Calculations with PET-MAD-S 1.6 in UPET gave the estimated Vickers hardness, density, elastic constant C11 and longitudinal speed of sound shown here. The table contains 11 crystals that contain gallium.

| crystal | structure | estimated Vickers hardness (GPa) | density (g/cm³) | C11 (GPa) | longitudinal speed of sound (km/s) |
|---|---|---|---|---|---|
| Al2Ga3InP3N3 | P31m | 9.53 | 4.48 | 203 | 6.7 |
| GaP | Pa-3 | 9.08 | 4.46 | 155 | 5.9 |
| AlGa4As3N2 | R3m | 7.45 | 5.26 | 153 | 5.5 |
| Ga4InAsP4 | R3m | 6.42 | 4.51 | 135 | 5.3 |
| AlGaInP3 | P3m1 | 6.15 | 3.81 | 133 | 5.8 |
| Ga4Sb3As | P-43m | 4.81 | 5.46 | 81 | 4.2 |
| GaAlSb2 | P3m1 | 4.42 | 4.83 | 94 | 4.3 |
| GaIn4As5 | I-4 | 4.22 | 5.52 | 87 | 4.1 |
| GaAlSb2 | P-4m2 | 4.06 | 4.83 | 91 | 4.2 |
| Ga5InSb6 | P3m1 | 4.00 | 5.52 | 86 | 3.9 |
| GaIn3Sb4 | P-43m | 3.27 | 5.60 | 63 | 3.6 |

Crystals with a higher longitudinal speed of sound mostly have a higher estimated Vickers hardness as well. This is a tendency, and exceptions occur. AlGaInP3 and AlGa4As3N2 go against this tendency. AlGaInP3 has the higher longitudinal speed of sound of the two (5.8 km/s against 5.5 km/s). Yet its estimated Vickers hardness is lower (6.15 GPa against 7.45 GPa). The largest value of the estimated Vickers hardness is 9.53 GPa, for Al2Ga3InP3N3. The smallest is 3.27 GPa, for GaIn3Sb4. Split the table by whether the crystals contain phosphorus. The 4 that do have a mean estimated Vickers hardness of 7.79 GPa. The others average 4.60 GPa.

These calculations do not tell whether each crystal can be made. A few of them have only been described on paper.